Ionisation energy, band gap and electron affinity of films with (010) faces

For 12 films with (010) faces we calculated the ionisation energy, band gap and electron affinity with HSE06 in VASP 6.6.1, and the table collects those values. The structures weren't relaxed again. They had been relaxed with r2SCAN before.

```
crystal           crystal structure              film  ionisation energy (eV)  band gap (eV)  electron affinity (eV)
Al2GaInSb4(010)                  Cm             6.6 Å                    5.17           0.64                   4.538
YCN(010)                       C2/m             3.7 Å                    4.57           0.68                   3.891
Sc2GeTe3Se(010)                Imm2            11.6 Å                    4.88           1.01                   3.873
SiSn(010)                      Imm2  11.1 Å, H-capped                    4.96           1.37                   3.590
CdSb(010)                      Pbca             4.1 Å                    4.87           1.51                   3.362
Zn2CdHg3Te6(010)                 Cm            13.4 Å                    5.59           1.62                   3.978
In3SbAsP(010)                    Cm             8.7 Å                    5.27           1.63                   3.636
Zn5Te4Se(010)                    Cm             6.4 Å                    5.83           2.44                   3.391
TaVO5(010)                   P2_1/m             5.6 Å                    7.97           3.50                   4.466
ScAlN2(010)                  Pna2_1             6.8 Å                    5.29           3.54                   1.746
TiO2(010)                      Pbca            13.8 Å                    8.79           3.84                   4.949
ThTi2O6(010)                   C2/m             7.6 Å                    7.42           4.75                   2.664
```

Now compare band gap with ionisation energy: crystals with a larger band gap mostly have a higher ionisation energy too. Against the trend, CdSb(010) has a larger band gap than Al2GaInSb4(010), 1.51 eV against 0.64 eV, and an ionisation energy that is lower, 4.87 eV against 5.17 eV. So two crystals can match in band gap and still differ in ionisation energy: TaVO5(010) and ScAlN2(010) have 3.50 eV and 3.54 eV, but 7.97 eV and 5.29 eV. Averaged over the 3 crystals that contain oxygen, the ionisation energy is 8.06 eV, while the others come to 5.16 eV.